For 15 crystals of space group Imm2 that contain arsenic, the mean nearest-neighbour distance, formation energy and density listed here come from calculations with PET-OMat-S+D3(BJ), carried out in UPET 0.3.1. One column stands apart: the mean atomic mass is read off the formula, not obtained from the calculations.

\begin{tabular}{lrrrr}
\hline
crystal & mean nearest-neighbour distance (Å) & formation energy (eV/atom) & density (g/cm³) & mean atomic mass (u) \\
\hline
AlB2AsP2 & 2.067 & -0.175 & 3.481 & 30.91 \\
Al2BAs3 & 2.214 & -0.159 & 4.117 & 48.26 \\
Ga5AsP4 & 2.365 & -0.378 & 4.394 & 54.74 \\
Al5AsP4 & 2.368 & -0.542 & 2.674 & 33.37 \\
AlGa2As2P & 2.395 & -0.373 & 4.383 & 57.87 \\
Al3Ga2As3P2 & 2.409 & -0.411 & 3.874 & 50.71 \\
AlIn2AsP2 & 2.436 & -0.291 & 4.448 & 65.58 \\
Al2GaAs3 & 2.455 & -0.369 & 4.224 & 58.08 \\
Al2Ga3As5 & 2.456 & -0.338 & 4.630 & 63.77 \\
Ga3In2As5 & 2.493 & -0.226 & 5.384 & 81.34 \\
Al2InSbAs2 & 2.523 & -0.206 & 4.615 & 73.40 \\
In5AsP4 & 2.559 & -0.180 & 4.911 & 77.29 \\
GaIn2SbAs2 & 2.559 & -0.148 & 5.530 & 95.16 \\
In3AsP2 & 2.566 & -0.177 & 5.021 & 80.22 \\
AlGa6InSb6As2 & 2.593 & -0.085 & 5.306 & 90.03 \\
\hline
\end{tabular}

In most cases, the crystals with the higher density are also the ones with the higher mean atomic mass. The comparison between Ga5AsP4 and Al2GaAs3 breaks the pattern. The density is 4.394 g/cm³ for Ga5AsP4 and 4.224 g/cm³ for Al2GaAs3, but the mean atomic mass of Ga5AsP4, 54.74 u, is lower than the 58.08 u found for Al2GaAs3. The atoms of Al2GaAs3 are heavier than those of Ga5AsP4, yet Al2GaAs3 comes out less dense. This is entirely down to the room they occupy, a volume per atom of 22.8 Å³ as opposed to 20.7 Å³ for Ga5AsP4. When only one element changes, down a group of the periodic table, the density rises each time: Al5AsP4 2.674 g/cm³, Ga5AsP4 4.394 g/cm³, In5AsP4 4.911 g/cm³. The density spans a range from 2.674 g/cm³ for Al5AsP4 up to 5.530 g/cm³ for GaIn2SbAs2.